The substitution energy, distance to the site's neighbours and change in volume per atom of cadmium-doped crystals from calculations

The table lists the substitution energy, distance to the site's neighbours and change in volume per atom of 15 cadmium-doped crystals. We calculate all values with SevenNet-l3i5 in SevenNet.

| crystal | crystal structure | defect | substitution energy (eV) | mean distance to neighbours (Å) | change in volume (%) |
|---|---|---|---|---|---|
| Ta6AgAu | Pm-3 | Cd-doped, cell of 32 atoms | -0.2 | 2.96 | 0.4 |
| In2Au3Pd6Bi | I4/mmm | Cd-doped, cell of 24 atoms | -0.1 | 3.02 | 0.9 |
| ZnPd6Pb | P4/mmm | Cd-doped, cell of 32 atoms | 0.0 | 2.86 | -0.8 |
| GaTlTe2 | I4/mcm | Cd-doped, cell of 32 atoms | 0.1 | 2.87 | 0.7 |
| TlBi2 | P6/mmm | Cd-doped, cell of 36 atoms | 0.1 | 3.68 | -0.1 |
| AuSn | NiAs type | Cd-doped, cell of 32 atoms | 0.5 | 2.97 | 0.7 |
| AlGaSbAs | P3m1 | Cd-doped, cell of 36 atoms | 0.5 | 2.76 | 0.9 |
| KLiTe | P4/nmm | Cd-doped, +1.5% biaxial strain in the (001) plane, cell of 24 atoms | 1.0 | 2.91 | 2.8 |
| Al13Os4 | C2/m | Cd-doped, cell of 34 atoms | 1.3 | 2.84 | 1.2 |
| ScInSi2O7 | C2 | Cd-doped, cell of 44 atoms | 2.0 | 2.36 | 1.0 |
| CaNiH3 | cubic perovskite | Cd-doped, cell of 35 atoms | 2.5 | 2.60 | -0.2 |
| Al2CoRu | Heusler | Cd-doped, cell of 32 atoms | 3.0 | 2.63 | 1.5 |
| AlGaO3 | Cm | Cd-doped, cell of 30 atoms | 4.5 | 2.10 | 3.6 |
| LaYAlGaO6 | R3 | Cd-doped, cell of 40 atoms | 7.0 | 2.22 | 5.3 |
| SiO2 | rutile | Cd-doped, cell of 48 atoms | 9.8 | 2.09 | 4.9 |

Most crystals follow one pattern here: the higher the substitution energy, the smaller the distance to the site's neighbours. Cd-doped AuSn does not follow this trend. Its substitution energy is higher than that of Cd-doped ZnPd6Pb (0.5 eV against 0.0 eV), but its distance to the site's neighbours is larger (2.97 Å against 2.86 Å).

Cd-doped TlBi2 and Cd-doped Ta6AgAu also break the trend. The substitution energy of Cd-doped TlBi2 is higher (0.1 eV versus -0.2 eV), yet Cd-doped TlBi2 has a larger distance to the site's neighbours, 3.68 Å against 2.96 Å. The highest substitution energy we find is that of Cd-doped SiO2, 9.8 eV, and the lowest substitution energy is that of Cd-doped Ta6AgAu, -0.2 eV. Averaged over the 4 crystals that contain oxygen, the substitution energy is 5.8 eV. For the remaining crystals, the mean is 0.8 eV.